**Ionisation energy, surface energy and mean nearest-neighbour distance of films with (110) faces**

The ionisation energy, surface energy and mean nearest-neighbour distance given below were computed for 15 films with (110) faces at the r2SCAN+D4 level, with the unnamed code used for all runs.

```
crystal       crystal structure    film  ionisation energy (eV)  surface energy (J/m²)  mean nearest-neighbour distance (Å)
CdTe(110)           zinc blende  14.0 Å                    5.53                  0.345                                2.792
ZnTe(110)           zinc blende  10.9 Å                    5.39                  0.415                                2.600
CdSiBi2(110)              I-42d  11.5 Å                    4.41                  0.450                                2.717
BeTe(110)           zinc blende   5.9 Å                    5.68                  0.572                                2.387
AgGaS2(110)               I-42d  10.0 Å                    6.21                  0.585                                2.303
Cu2SiS3(110)             Cmc2_1  16.3 Å                    5.37                  0.602                                2.152
GaSb(110)           zinc blende  11.0 Å                    4.68                  0.676                                2.631
ZnCdO2(110)              P4/mmm   4.5 Å                    4.72                  0.800                                2.132
MgF2(110)                rutile   9.8 Å                    9.21                  0.878                                1.941
MgZnO2(110)              P4/mmm   8.5 Å                    4.59                  1.101                                2.104
Mg3ZnO4(110)             P4/mmm   8.5 Å                    4.92                  1.153                                2.091
ThSiO4(110)            I4_1/amd  10.1 Å                    7.27                  1.391                                1.752
Ag2O3(110)                 Fdd2  16.2 Å                    6.34                  1.772                                1.981
BP(110)             zinc blende   9.6 Å                    5.77                  2.318                                1.924
MgO(110)              rock salt   9.0 Å                    4.83                  2.614                                2.025
```

A higher surface energy mostly goes together with a smaller mean nearest-neighbour distance in this table. A counterexample is given by MgO(110) and ThSiO4(110). Although MgO(110) has the higher surface energy (2.614 J/m² against 1.391 J/m²), a larger mean nearest-neighbour distance is obtained for it (2.025 Å against 1.752 Å).